Comparison of lattice parameter a and density across crystals of space group P4/mmm that contain sulfur

For 8 crystals of space group P4/mmm that contain sulfur, the lattice parameter a and density were calculated with optB88-vdW in VASP 6.6.1. The results follow. Mean atomic masses are taken from the formulas, not from the calculations.

| crystal | mean atomic mass (u) | a (Å) | density (g/cm³) |
|---|---|---|---|
| Pb2TeS | 143.51 | 4.46 | 7.59 |
| Pb2SeS | 131.36 | 4.31 | 7.68 |
| SnPb3S4 | 108.57 | 4.21 | 6.81 |
| Sn4TeSe2S | 99.06 | 4.31 | 5.80 |
| Sn2SeS | 87.11 | 4.21 | 5.47 |
| Ga2TeS | 74.78 | 3.99 | 5.49 |
| Al2TeS | 53.41 | 3.97 | 4.02 |
| MgZnS2 | 38.45 | 3.65 | 3.71 |

Pb2TeS shows the largest lattice parameter a of the set, 4.46 Å, and MgZnS2 the smallest, 3.65 Å. Crystals with a higher mean atomic mass tend to have a larger lattice parameter a as well. An exception is SnPb3S4. With a higher mean atomic mass than Sn4TeSe2S (108.57 u and 99.06 u), it has the smaller lattice parameter a (4.21 Å and 4.31 Å). Dividing the table by whether the crystals contain lead gives 3 crystals with a mean lattice parameter a of 4.33 Å and a remainder with a mean of 4.03 Å.